# Crystals with the hcp structure: elastic constant C33 and lattice parameter c

The table covers 6 crystals with the hcp structure. Its columns give the elastic constant C33 and lattice parameter c, as calculated with PBEsol in SIESTA.

| crystal | C33 (GPa) | c (Å) |
|---|---|---|
| Pt | 382.46 | 4.6837 |
| Pb | 63.83 | 5.8704 |
| Ru | 700.96 | 4.2536 |
| Hf | 214.08 | 4.9945 |
| Pd | 310.67 | 4.5199 |
| Li | 36.54 | 4.9727 |

Crystals with a larger lattice parameter c mostly have a lower elastic constant C33. Compare Pt and Pd. The lattice parameter c is 4.6837 Å for Pt and 4.5199 Å for Pd. The elastic constant C33 is 382.46 GPa for Pt and 310.67 GPa for Pd. So Pt has the larger lattice parameter c but the higher elastic constant C33.